For 16 films with (11-20) faces that contain bismuth, the surface energy and mean nearest-neighbour distance were computed at the PET-OMat-S level with UPET. The results are collected in the table.

```
crystal            crystal structure    film  surface energy (J/m²)  mean nearest-neighbour distance (Å)
La2BiSb(11-20)                  R-3m   6.9 Å                    0.9                                 3.23
Bi(11-20)                       R-3m   9.2 Å                    0.3                                 3.06
AlInBi2(11-20)                  R-3m   8.5 Å                    0.3                                 2.98
Ga2AuBi3(11-20)               P6/mmm  10.9 Å                    0.2                                 2.95
InBiSbAs(11-20)                  R3m   6.2 Å                    0.3                                 2.87
MnBi(11-20)                NiAs type   8.4 Å                    0.7                                 2.82
PtBi(11-20)                NiAs type   8.7 Å                    0.5                                 2.79
Y2Ni2BiSb(11-20)                 R3m   9.1 Å                    1.1                                 2.66
NaBiS2(11-20)                   R-3m   4.1 Å                    0.2                                 2.60
Ga2BiAs(11-20)                   R3m   4.2 Å                    0.3                                 2.52
Al2BiAs(11-20)                   R3m   4.3 Å                    0.4                                 2.51
Al3GaBiAs3(11-20)                R3m   6.2 Å                    0.5                                 2.51
Ni2BiAs(11-20)                 P-6m2   3.8 Å                    0.4                                 2.39
InBBiAs(11-20)                   R3m   8.3 Å                    0.4                                 2.28
KBiO3(11-20)                    R-3c  12.1 Å                    0.6                                 2.22
SrBi2O6(11-20)                 P-31m   5.6 Å                    0.8                                 2.12
```

The surface energy and the mean nearest-neighbour distance do not appear to be related in any clear way here. Of all entries, the mean nearest-neighbour distance is largest for La2BiSb(11-20) (3.23 Å) and smallest for SrBi2O6(11-20) (2.12 Å).